Calculations with PBEsol in FLEUR MaX-R8.1 gave the net spin moments per atom listed here. The table holds 17 crystals of space group I4/mmm. Geometry: relaxed with PBE before the calculations shown here. The mean atomic mass is not a calculated result. It follows from the formula.

```
crystal,net moment per atom (μB),mean atomic mass (u)
BaMnSb2,1.045,109
EuGa4,1.375,86
PrAg2Si2,0.429,83
NdNi2Ge2,0.705,81
LaMn2Ge2,0.809,79
Hf2CrN3,0.431,75
Fe4Pd,2.226,66
CsMn2P2,0.727,61
Ni5Cu3,0.234,61
MnNi4Cu3,0.584,60
Fe2Co3,2.111,58
Fe4Ni,2.064,56
AlGaFe4Co6,1.626,56
MnFe6Co,2.111,56
Fe,0.000,56
EuAl4,1.389,52
CrN,0.000,33
```

Group the crystals. 3 of them contain cobalt, with a mean net spin moment per atom of 1.949 μB. The others give a mean of 0.858 μB. Sorting by mean atomic mass gives no clear order in net spin moment per atom. The two look unrelated in this set.